### Crystals that contain aluminium: minimum direct gaps

GPAW 26.7.0 calculations with HSE06@PBE gave the minimum direct gaps of the 9 crystals that contain aluminium in the table. Relaxation of the structures had been done earlier, with PBE. The mean atomic mass is taken from the formula, not computed.

| crystal | minimum direct gap (eV) | mean atomic mass (u) |
|---|---|---|
| Al2GaSbAs2 (Cm) | 1.351 | 65.88 |
| Al2Ga6P7N (Pm) | 1.450 | 43.95 |
| Al2Ga2AsP3 (Cm) | 1.987 | 45.16 |
| AlInP2 (P-4m2) | 2.336 | 50.94 |
| InAlN2 (Pmc2_1) | 2.336 | 42.45 |
| TaNbAl2N4O2 (P1) | 4.382 | 41.58 |
| TaAlO4 (P-4m2) | 4.966 | 45.32 |
| YAlO3 (P6_3/mmc) | 5.582 | 32.78 |
| Al2O3 (Ia-3) | 7.022 | 20.39 |

Crystals with a higher mean atomic mass tend to have a smaller minimum direct gap. An exception: AlInP2 has a higher mean atomic mass than Al2Ga6P7N (50.94 u against 43.95 u), yet its minimum direct gap is larger (2.336 eV against 1.450 eV). Close in mean atomic mass (45.16 u, 45.32 u), Al2Ga2AsP3 and TaAlO4 are clearly apart in minimum direct gap (1.987 eV, 4.966 eV).